**Crystals of space group Im-3m: density and volume per atom**

This table gives the density and volume per atom of 14 crystals of space group Im-3m. The figures were calculated, using PBE within VASP. Bear in mind that the mean atomic mass is a property of the formula alone and not an output of the calculations.

\begin{tabular}{lrrr}
\hline
crystal & density (g/cm³) & mean atomic mass (u) & volume per atom (Å³) \\
\hline
CsRh3 & 8.98 & 110.4 & 20.41 \\
Bi3F & 8.83 & 161.5 & 30.36 \\
Zr3W & 8.30 & 114.4 & 22.87 \\
Mo3Si & 7.68 & 79.0 & 17.07 \\
Sn3Te & 6.56 & 120.9 & 30.61 \\
Al4Pt & 5.12 & 60.6 & 19.65 \\
B7I & 4.30 & 25.3 & 9.77 \\
CsI3 & 4.16 & 128.4 & 51.30 \\
Mg4CdS3 & 3.32 & 38.2 & 19.10 \\
Si7N & 3.24 & 26.3 & 13.50 \\
SiS3 & 3.00 & 31.1 & 17.22 \\
VH4 & 2.65 & 11.0 & 6.90 \\
ScSi6 & 2.42 & 30.5 & 20.94 \\
Li4Ru & 2.21 & 25.8 & 19.32 \\
\hline
\end{tabular}

The largest volume per atom in the table belongs to CsI3, at 51.30 Å³, and the smallest to VH4, at 6.90 Å³. As a general trend, a crystal with a larger volume per atom tends to have a higher mean atomic mass too. The trend does not hold for ScSi6 and Mo3Si. Although the volume per atom of ScSi6 is larger (20.94 Å³ against 17.07 Å³), its mean atomic mass of 30.5 u is lower than the 79.0 u of Mo3Si.